We ran r2SCAN calculations in the unnamed plane-wave code for 8 crystals of four elements, and the table shows the resulting density of states near the Fermi level and Fermi velocity. The geometries going into these calculations come from a prior relaxation with rVV10.

| crystal | DOS within 0.2 eV of the Fermi level (states/eV per atom) | mean Fermi velocity (×10⁵ m/s) |
|---|---|---|
| TiGeSnC (R3m) | 0.6 | 4.69 |
| MnFeSeS (Pmm2) | 0.6 | 3.44 |
| LuSnPBr (R3m) | 0.5 | 2.60 |
| HgSnTeSe (R3m) | 0.4 | 6.80 |
| TaGeSnC (R3m) | 0.4 | 7.09 |
| SnGeSiC (R3m) | 0.4 | 8.33 |
| ZrGeSnC (R3m) | 0.4 | 7.06 |
| AlGaSbN (P3m1) | 0.3 | 8.61 |

The density of states near the Fermi level mostly runs against the Fermi velocity: when the Fermi velocity is higher, the density of states near the Fermi level is usually lower. The trend does not hold for TiGeSnC and LuSnPBr. TiGeSnC has a higher Fermi velocity than LuSnPBr (4.69 ×10⁵ m/s and 2.60 ×10⁵ m/s). Its density of states near the Fermi level of 0.6 states/eV per atom is still higher than the 0.5 states/eV per atom of LuSnPBr. Calculations of this kind do not show whether all of these crystals can actually be made, and some of them exist only on paper.